### Tabulated effective electron mass, effective hole mass, density and mean nearest-neighbour distance of crystals of space group I-42m

The table below lists the effective electron mass, effective hole mass, density and mean nearest-neighbour distance of 11 crystals of space group I-42m, calculated with HSE06 in VASP.

| crystal | electron mass (mₑ) | hole mass (mₑ) | density (g/cm³) | mean nearest-neighbour distance (Å) |
|---|---|---|---|---|
| LiMg2AlSe4 | 0.22 | 0.671 | 3.3 | 2.4609 |
| Zn2GaAgS4 | 0.19 | 0.632 | 4.4 | 2.3343 |
| CdCu2I4 | 0.27 | 0.609 | 5.1 | 2.6742 |
| Mg2AlCuTe4 | 0.17 | 0.569 | 4.4 | 2.6731 |
| Be2GaCuS4 | 0.42 | 0.550 | 3.5 | 2.1689 |
| GaInCu2S4 | 0.17 | 0.441 | 4.5 | 2.3331 |
| Cu2HgSiSe4 | 0.11 | 0.353 | 6.1 | 2.3801 |
| AlCd2AgTe4 | 0.12 | 0.350 | 5.5 | 2.7075 |
| AlCd2CuTe4 | 0.12 | 0.276 | 5.5 | 2.6903 |
| AlCd2AuTe4 | 0.09 | 0.267 | 6.1 | 2.7040 |
| CdAg2SnTe4 | 0.07 | 0.173 | 5.8 | 2.7943 |

The table shows a tendency for the density to be lower in crystals whose effective electron mass is larger. One counterexample is CdCu2I4, whose effective electron mass of 0.27 mₑ is larger than that of Mg2AlCuTe4 (0.17 mₑ). Its density of 5.1 g/cm³ is nevertheless higher than the 4.4 g/cm³ found for Mg2AlCuTe4. Averaged over the 5 crystals that contain cadmium, the density is 5.6 g/cm³. For the remaining crystals the mean is 4.4 g/cm³.